Calculations with PBE in VASP give the volume per atom and minimum direct gap for each of the 8 crystals of space group I-4m2 in the table.

| crystal | volume per atom (Å³) | minimum direct gap (eV) |
|---|---|---|
| Pb4TeSeS2 | 30.1 | 0.24 |
| AlIn2SbP2 | 27.2 | 0.26 |
| Cs5SrCaP3 | 39.2 | 0.31 |
| Al3Ga2Sb5 | 30.2 | 0.48 |
| GaB2P3 | 14.4 | 0.53 |
| Na2TiPbO4 | 13.6 | 1.29 |
| ScNbO4 | 13.6 | 2.12 |
| GeO2 | 17.8 | 3.55 |

- There is a general trend in the table. When the volume per atom is larger, the minimum direct gap is in most cases smaller.
- Compare Cs5SrCaP3 with Pb4TeSeS2: the volume per atom is larger for Cs5SrCaP3 (39.2 Å³) than for Pb4TeSeS2 (30.1 Å³), while the minimum direct gap of Cs5SrCaP3 (0.31 eV) is larger than that of Pb4TeSeS2 (0.24 eV). This is an exception to the tendency.
- The 3 crystals that contain oxygen have a mean volume per atom of 15.0 Å³. For the others, the mean is 28.2 Å³.